For 11 crystals that contain cobalt, the maximum zone-centre phonon frequency without LO shift, shear modulus and formation energy are given in the following table. The values were obtained from calculations with SevenNet-0 in SevenNet 0.13.0.

| crystal | structure | max. phonon at Γ, no LO shift (cm⁻¹) | shear modulus (GPa) | formation energy (eV/atom) |
|---|---|---|---|---|
| CdFeCo2 | Heusler | 205 | 40.9 | 0.21 |
| FeCoNi6 | Cmmm | 297 | 63.3 | 0.00 |
| Mn3Co2Ni | P-3m1 | 212 | 31.1 | -0.02 |
| Co2NiPt3 | C2/m | 205 | 71.0 | -0.03 |
| MnFeCo5Pt | Pmmm | 214 | 46.5 | -0.04 |
| Co6WMo | P-6m2 | 281 | 73.4 | -0.14 |
| Al6CoNi2 | I4/mmm | 310 | 42.5 | -0.49 |
| CoPdSi | Pm | 394 | 42.7 | -0.54 |
| CoNi2IrSi4 | Pm | 414 | 49.9 | -0.58 |
| CoPt3Si3Ge | Pm | 355 | 32.5 | -0.62 |
| CoPtRu2Si4 | Pm | 368 | 57.5 | -0.65 |

When the mean maximum zone-centre phonon frequency without LO shift is taken separately, 383 cm⁻¹ is obtained for the 4 crystals that contain silicon and 246 cm⁻¹ for the others. In general, the formation energy tends to be lower where the maximum zone-centre phonon frequency without LO shift is higher. This is a tendency, not a strict rule. Not all crystals follow the trend, as FeCoNi6 and Co2NiPt3 show. The maximum zone-centre phonon frequency without LO shift is higher for FeCoNi6 (297 cm⁻¹ versus 205 cm⁻¹), but the formation energy of FeCoNi6, 0.00 eV/atom, is higher than that of Co2NiPt3, -0.03 eV/atom.